Calculated elastic constant C33 and transverse speed of sound of crystals of space group R3m

The table lists the elastic constant C33 and transverse speed of sound of 18 crystals of space group R3m, which we calculate with PET-OMAD-S in UPET.

```
crystal      C33 (GPa)  transverse speed of sound (km/s)
CdSnBiAs         54.42                             1.341
HgCdSe2          79.36                             1.457
Ge3Pb            85.50                             1.695
GaCdSbSe         90.18                             1.928
MgZnSe2          92.44                             2.120
Zn2Cd3Se2S3     105.26                             2.019
Zn3CdSe3S       106.78                             2.171
GaIn3As3P       112.49                             2.270
AlIn3As2P2      114.42                             2.474
Zn2SeS          125.90                             2.515
ZrHfC           219.10                             2.038
Mg4SiSn3N8      240.08                             3.672
MgGeN2          293.24                             3.882
VWAsC           345.55                             2.556
Ge2SnN4         426.17                             4.415
HfTi4CN4        435.02                             4.725
TaVWC2          439.65                             3.109
VWCN            503.10                             3.586
```

Sorting the rows by elastic constant C33 shows that the transverse speed of sound mostly grows along with it, so a higher elastic constant C33 tends to mean a higher transverse speed of sound. ZrHfC and GaIn3As3P go against this tendency: ZrHfC has the higher elastic constant C33 (219.10 GPa against 112.49 GPa), yet its transverse speed of sound is lower, 2.038 km/s against 2.270 km/s. The elastic constant C33 of HfTi4CN4 is 435.02 GPa and that of TaVWC2 is 439.65 GPa, almost the same, yet the transverse speed of sound differs clearly, 4.725 km/s against 3.109 km/s. CdSnBiAs gives the lowest transverse speed of sound we find in this table, 1.341 km/s, while HfTi4CN4 gives the highest transverse speed of sound, 4.725 km/s. Whether all of these crystals can be made lies outside what such calculations show, and some are known only on paper.